Density of states near the Fermi level, mean nearest-neighbour distance and work function of films with (0001) faces that contain hafnium

Calculated values of the density of states near the Fermi level, mean nearest-neighbour distance and work function for 7 films with (0001) faces that contain hafnium are summarized below. The calculations used PBE as implemented in GPAW 26.7.0.

```
crystal          crystal structure                     film  DOS within 0.2 eV of the Fermi level (states/eV per atom)  mean nearest-neighbour distance (Å)  work function (eV)
HfNb2Si6(0001)                   –  13 Å, Hf at the surface                                                        0.6                                 2.61                 3.5
Sc2Hf3Ta3(0001)                  –  10 Å, Ta at the surface                                                        1.2                                 2.89                 3.8
Hf3Sb(0001)               P6_3/mmc                    5.1 Å                                                        1.1                                 3.00                 4.0
Sc2Hf3Cd3(0001)                  –  10 Å, Cd at the surface                                                        1.0                                 3.00                 4.0
Sc2Zr3Hf3(0001)                  –  10 Å, Zr at the surface                                                        1.3                                 3.01                 4.1
ScHf3(0001)               P6_3/mmc                    7.6 Å                                                        1.9                                 3.06                 4.1
LuHf(0001)                       –  11 Å, Hf at the surface                                                        2.1                                 3.14                 4.0
```

The highest density of states near the Fermi level in the table belongs to LuHf(0001) (2.1 states/eV per atom), and the lowest to HfNb2Si6(0001) (0.6 states/eV per atom). In general, the mean nearest-neighbour distance is larger where the density of states near the Fermi level is higher, with some exceptions. Compared with Sc2Hf3Cd3(0001), Sc2Hf3Ta3(0001) has a higher density of states near the Fermi level (1.2 states/eV per atom versus 1.0 states/eV per atom) but a mean nearest-neighbour distance that is smaller (2.89 Å versus 3.00 Å), contrary to the general tendency.